Each row holds one of 9 point defects in crystals that contain hafnium. The columns give the maximum atomic spin moment and gap between filled and empty levels, calculated with AM05 in VASP. Atomic positions and cells were relaxed beforehand with PBE.

| crystal | crystal structure | defect | max. spin moment of an atom (μB) | gap between filled and empty levels (eV) |
|---|---|---|---|---|
| Na3HfF8 | Cmcm | H interstitial, cell of 25 atoms | 0.447 | 1.10 |
| HfGeO4 | Cmmm | 6.25% N | 0.474 | 0.40 |
| Zr2HfTiSi4O16 | C2 | Si vacancy (site 1 of 3), cell of 23 atoms | 0.577 | 0.38 |
| HfGe5N8 | Pm | C-doped, cell of 28 atoms | 0.384 | 0.35 |
| Zr3HfO8 | P-42m | Nb-doped, cell of 24 atoms | 0.727 | 0.03 |
| Li2HfWO6 | R3 | Pd-doped, cell of 40 atoms | 0.748 | 0.00 |
| HfSiO4 | I4_1/amd | Si vacancy, cell of 35 atoms | 0.698 | 0.00 |
| Hf2SiGeO8 | I-4 | In-doped, cell of 24 atoms | 0.084 | 0.00 |
| Hf3TiO8 | P-43m | Ta-doped, cell of 48 atoms | 0.302 | 0.00 |

These data show no clear dependence of the maximum atomic spin moment on the gap between filled and empty levels.